Results table: Young's modulus, density, volume per atom and elastic constant C13 of crystals of space group P3m1

Below are 8 crystals of space group P3m1 with their Young's modulus, density, volume per atom and elastic constant C13, as calculated using UPET with PET-OMat-S.

```
crystal	Young's modulus (GPa)	density (g/cm³)	volume per atom (Å³)	C13 (GPa)
HgCdSe2	40	6.43	30.38	27.5
InAuPdSb	49	10.11	22.16	68.2
MnPb2TeSe2	50	7.42	28.16	34.4
Cu2NCl	56	4.94	14.85	24.0
AlRh	154	7.46	14.45	80.5
Fe3Co7	174	8.94	10.78	20.4
TiNbN	220	6.50	13.17	123.5
TaWMoP3	338	10.22	14.99	145.6
```

Of all entries, TaWMoP3 has the highest Young's modulus at 338 GPa, while HgCdSe2 has the lowest at 40 GPa. Where volume per atom is larger, Young's modulus is usually lower. One exception: TaWMoP3 has the larger volume per atom (14.99 Å³ against 14.45 Å³ for AlRh), yet its Young's modulus (338 GPa) is higher than that of AlRh (154 GPa). Close in volume per atom (14.85 Å³ vs. 14.99 Å³), Cu2NCl and TaWMoP3 still differ clearly in Young's modulus: 56 GPa against 338 GPa.